Below are volume per atom and elastic constant C11 of 9 crystals of space group R3m. All values come from EAM calculations run in LAMMPS 22 Jul 2025.

<table>
<tr><th>crystal</th><th>volume per atom (Å³)</th><th>C11 (GPa)</th></tr>
<tr><td>Ni2PdPt</td><td>12.99</td><td>283.2</td></tr>
<tr><td>Co2NiPd2</td><td>12.82</td><td>266.1</td></tr>
<tr><td>CoNi2Pt</td><td>11.91</td><td>279.0</td></tr>
<tr><td>CoNi2Cu2</td><td>11.31</td><td>269.1</td></tr>
<tr><td>Fe2Co3Ni2Pt</td><td>11.60</td><td>263.0</td></tr>
<tr><td>Ni2Pd2Pt3</td><td>13.96</td><td>307.0</td></tr>
<tr><td>AlCu2Ag</td><td>14.61</td><td>166.6</td></tr>
<tr><td>Fe2NiPt</td><td>12.08</td><td>246.2</td></tr>
<tr><td>CoNi2Pd</td><td>12.15</td><td>259.6</td></tr>
</table>

This table shows no consistent relation between the volume per atom and the elastic constant C11.